## Computed change in volume per atom, distance to the site's neighbours and substitution energy of selected point defects in crystals that contain indium

Below are the change in volume per atom, distance to the site's neighbours and substitution energy of 14 point defects in crystals that contain indium. All values were calculated with PET-MAD-S 1.6+D3(BJ) in UPET 0.3.1.

\begin{tabular}{lrrrrr}
\hline
crystal & crystal structure & defect & change in volume (\%) & mean distance to neighbours (Å) & substitution energy (eV) \\
\hline
Al2Ga3InN6 & Pm & Pb-doped, cell of 24 atoms & 4.6 & 2.1522 & 5.4 \\
In2AsP & R3m & Ru-doped, cell of 28 atoms & -1.9 & 2.3345 & 2.0 \\
InN & zinc blende & Si-doped, cell of 32 atoms & 4.0 & 2.4345 & 3.5 \\
AlInAs2 & P-4m2 & Zn-doped, cell of 32 atoms & -0.4 & 2.4458 & 0.8 \\
AlIn3P4 & P-43m & Hg-doped, cell of 32 atoms & 1.2 & 2.5251 & 1.8 \\
GaInBiAs & R3m & Zn-doped, cell of 28 atoms & -2.0 & 2.5448 & 0.3 \\
GaInCu2Se4 & I-4 & Sn-doped, cell of 32 atoms & 1.8 & 2.6059 & 1.3 \\
Ga3InSe3S & P3m1 & Sn-doped, cell of 32 atoms & 0.2 & 2.6187 & 1.0 \\
InAs & Pa-3 & Sn-doped, cell of 32 atoms & 0.5 & 2.6505 & 0.4 \\
GaInSe2 & Pm & Cd-doped, cell of 32 atoms & 1.0 & 2.6612 & 0.4 \\
In6As5P & C222 & Sn-doped, cell of 24 atoms & 1.9 & 2.7327 & 1.6 \\
InCuTe2 & I-42d & Ag-doped, cell of 32 atoms & 1.5 & 2.7450 & 0.1 \\
InAlSb2 & P-4m2 & Te-doped, cell of 32 atoms & 0.3 & 2.8399 & -0.3 \\
LiIn2AgTe4 & I-4 & Na-doped, cell of 32 atoms & 2.0 & 2.9122 & 0.4 \\
\hline
\end{tabular}

The substitution energy ranges from -0.3 eV for Te-doped InAlSb2 to 5.4 eV for Pb-doped Al2Ga3InN6. As a tendency, the distance to the site's neighbours decreases as the substitution energy increases, so crystals with a higher substitution energy mostly show a smaller distance to the site's neighbours. Sn-doped In6As5P goes against this tendency: its substitution energy is higher than that of Zn-doped GaInBiAs (1.6 eV against 0.3 eV), yet its distance to the site's neighbours is larger (2.7327 Å against 2.5448 Å).

Only neutral defects are considered, and each energy assumes that atoms are exchanged with the pure elements.